Distance to the site's neighbours, density of states near the Fermi level, substitution energy and change in volume per atom of point defects in crystals that contain titanium

The table below lists distance to the site's neighbours, density of states near the Fermi level, substitution energy and change in volume per atom for 11 point defects in crystals that contain titanium, calculated with HSE06 in the unnamed code.

| crystal | crystal structure | defect | mean distance to neighbours (Å) | DOS within 0.4 eV of the Fermi level (states/eV per atom) | substitution energy (eV) | change in volume (%) |
|---|---|---|---|---|---|---|
| Ti2GaC | P6_3/mmc | B-doped, cell of 32 atoms | 2.140 | 0.3 | 1.5 | 0.9 |
| TiN | rock salt | Pt-doped, cell of 54 atoms | 2.303 | 0.3 | 7.9 | 1.3 |
| TiCo2 | cubic Laves | Ir-doped, cell of 24 atoms | 2.400 | 0.9 | −1.4 | 2.1 |
| Ti5Si3 | P6_3/mcm | Hf-doped, cell of 48 atoms | 2.663 | 0.4 | 0.8 | 1.0 |
| Ti6SiGe2 | P-62m | Sb-doped, cell of 54 atoms | 2.674 | 0.4 | 1.4 | 1.2 |
| TiSi2 | Fddd | Mg-doped, cell of 36 atoms | 2.753 | 0.3 | 3.3 | 1.1 |
| Ti2Cu | I4/mmm | Ta-doped, cell of 27 atoms | 2.820 | 0.4 | 0.4 | 0.4 |
| TiCr2 | cubic Laves | V-doped, cell of 24 atoms | 2.821 | 0.4 | 0.3 | −0.9 |
| Ti3In3Ir2 | P-62m | Mo-doped, cell of 24 atoms | 2.883 | 0.3 | 2.0 | −0.4 |
| Ti3In | P6_3/mmc | Sn-doped, cell of 24 atoms | 2.924 | 0.6 | −0.8 | −0.2 |
| Ti2Sn | P6_3/mmc | Zr-doped, cell of 36 atoms | 3.050 | 0.4 | −0.2 | 0.9 |

In most pairs of crystals, the one with the higher substitution energy has the lower density of states near the Fermi level.